### Calculated density of states near the Fermi level, maximum zone-centre phonon frequency without LO shift and mean nearest-neighbour distance for crystals that contain gold

The following table gives calculated values of density of states near the Fermi level, maximum zone-centre phonon frequency without LO shift and mean nearest-neighbour distance for 8 crystals that contain gold. All calculations used vdW-DF-C09 and were run in SIESTA 5.4.2.

| crystal | structure | DOS within 0.2 eV of the Fermi level (states/eV per atom) | max. phonon at Γ, no LO shift (cm⁻¹) | mean nearest-neighbour distance (Å) |
|---|---|---|---|---|
| Ti3Au | Pm-3n | 1.0 | 311.2 | 2.597 |
| LaGaAu | P6_3/mmc | 0.7 | 199.1 | 2.864 |
| InNiAu2 | P4/mmm | 0.6 | 187.0 | 2.850 |
| Au3AsSe4 | I-42m | 0.5 | 197.5 | 2.562 |
| NiAuBi2 | P-3m1 | 0.5 | 166.4 | 2.740 |
| InAu2Pd | P4/mmm | 0.4 | 171.5 | 2.882 |
| CdAu3 | Cu3Au type | 0.3 | 167.0 | 2.930 |
| InCuAu2 | P4/mmm | 0.3 | 177.5 | 2.848 |

- The highest maximum zone-centre phonon frequency without LO shift in the table belongs to Ti3Au, with 311.2 cm⁻¹. The lowest belongs to NiAuBi2, with 166.4 cm⁻¹.
- A higher density of states near the Fermi level mostly goes with a higher maximum zone-centre phonon frequency without LO shift in this table.
- An exception: NiAuBi2 has a higher density of states near the Fermi level than InCuAu2 (0.5 states/eV per atom and 0.3 states/eV per atom), but the maximum zone-centre phonon frequency without LO shift of NiAuBi2, 166.4 cm⁻¹, is lower than that of InCuAu2, 177.5 cm⁻¹.